**Crystals of space group Pm-3n compared by bulk modulus, maximum zone-centre phonon frequency without LO shift and transverse speed of sound**

The table below lists the bulk modulus, maximum zone-centre phonon frequency without LO shift and transverse speed of sound of 9 crystals of space group Pm-3n, all calculated with r2SCAN in the unnamed code.

\begin{tabular}{lrrr}
\hline
crystal & bulk modulus (GPa) & max. phonon at Γ, no LO shift (cm⁻¹) & transverse speed of sound (km/s) \\
\hline
Cr3Si & 268 & 429.6 & 5.018 \\
AlW3 & 268 & 356.4 & 3.152 \\
Mo3Si & 265 & 339.3 & 3.957 \\
AgMo3 & 238 & 228.6 & 2.343 \\
Nb3Ir & 233 & 300.8 & 3.100 \\
TiMo3 & 225 & 286.7 & 2.855 \\
Ta3Si & 208 & 264.0 & 2.401 \\
V3Si & 206 & 350.5 & 2.686 \\
Nb3Sb & 180 & 240.4 & 3.086 \\
\hline
\end{tabular}

For the maximum zone-centre phonon frequency without LO shift, the extremes are Cr3Si (429.6 cm⁻¹) and AgMo3 (228.6 cm⁻¹), the former being the highest and the latter the lowest. As a general trend, a crystal with a higher transverse speed of sound tends to have a higher maximum zone-centre phonon frequency without LO shift too.

One case running against this is Nb3Ir, whose transverse speed of sound (3.100 km/s) exceeds that of V3Si (2.686 km/s) while its maximum zone-centre phonon frequency without LO shift (300.8 cm⁻¹) is lower than that of V3Si (350.5 cm⁻¹). The mean maximum zone-centre phonon frequency without LO shift is 345.9 cm⁻¹ among the 4 crystals that contain silicon and 282.6 cm⁻¹ among those that do not.